**Crystals of space group R-3m and their calculated formation energy and net spin moment per atom**

The following table presents calculated values of the formation energy and net spin moment per atom for 12 crystals of space group R-3m. The calculations were performed in SIESTA with PBE.

```
crystal,formation energy (eV/atom),net moment per atom (μB)
Zr2FeCo3,-0.316,0.53
Ni4Pd,0.066,0.62
Li2MgMn3O8,-2.156,0.64
NaFeO2,-1.463,1.25
Li3Ni3CuO8,-1.130,0.26
MnCdS2,-0.669,0.00
Co2RhIr,0.068,1.03
Ni3Ru,0.115,0.33
Ni3Sn,0.395,0.29
Co3Ir,0.075,1.37
Zr3CrN4,-1.643,0.25
CrMoC2,0.064,0.44
```

For the crystals considered here, the net spin moment per atom and the formation energy vary largely independently of each other.